# Calculated bulk modulus, Fermi velocity and band gap for crystals that contain gallium

We now look at 6 crystals that contain gallium. Their bulk modulus, Fermi velocity and band gap, as given below, come from PBEsol calculations carried out in the unnamed plane-wave code. The mean atomic mass is simply worked out from the formula, so it is not a result of the calculations.

| crystal | structure | bulk modulus (GPa) | mean Fermi velocity (×10⁵ m/s) | band gap (eV) | mean atomic mass (u) |
|---|---|---|---|---|---|
| GaInSb2 | Cm | 46.54 | 9.069 | 0.0 | 107.02 |
| GaAlAs2 | P4/mmm | 86.39 | 6.994 | 0.0 | 61.64 |
| GaAlP2 | P4/mmm | 103.36 | 6.012 | 0.0 | 39.66 |
| AlGaRu2 | P4/mmm | 224.96 | 4.546 | 0.0 | 74.71 |
| Ga2CuIr | P4/mmm | 173.72 | 4.465 | 0.0 | 98.80 |
| GaAgPtRu | F-43m | 207.64 | 3.357 | 0.0 | 118.44 |

AlGaRu2 has the highest bulk modulus of the table, 224.96 GPa. At the other end is GaInSb2, with 46.54 GPa. Crystals with a higher bulk modulus mostly have a lower Fermi velocity, although this is a tendency rather than a strict rule. An exception appears with AlGaRu2 and Ga2CuIr. The Fermi velocity of AlGaRu2 is higher (4.546 ×10⁵ m/s, against 4.465 ×10⁵ m/s for Ga2CuIr), even though AlGaRu2 has the higher bulk modulus (224.96 GPa, against 173.72 GPa).